# Crystals that contain lithium: elastic constant C13 and longitudinal speed of sound

Calculations with PBEsol in VASP gave elastic constant C13 and longitudinal speed of sound for 14 crystals that contain lithium, as tabulated below.

```
crystal	structure	C13 (GPa)	longitudinal speed of sound (km/s)
LiTaNbAgO6	R3	83	5.3
LiBiO3	R-3c	79	5.3
Li2CuPS4	I-4	43	5.2
LiRuN	P6_3mc	40	5.3
Li3Pd	I4/mmm	39	3.8
LiSiBSe4	I-4	34	4.0
NaLiAg2Se2	P4mm	32	3.3
CaLi4MgSi2	R3m	25	5.5
Li5GaTeN2	P4/mmm	23	4.8
LiAlC	P6_3/mmc	22	8.1
KLiO	I4/mmm	18	4.9
LiC	I4_1/acd	16	7.6
KLiS	P6_3/mmc	15	5.4
Li2CuSb	P6_3/mmc	8	4.4
```

No clear link between longitudinal speed of sound and elastic constant C13 appears in these data.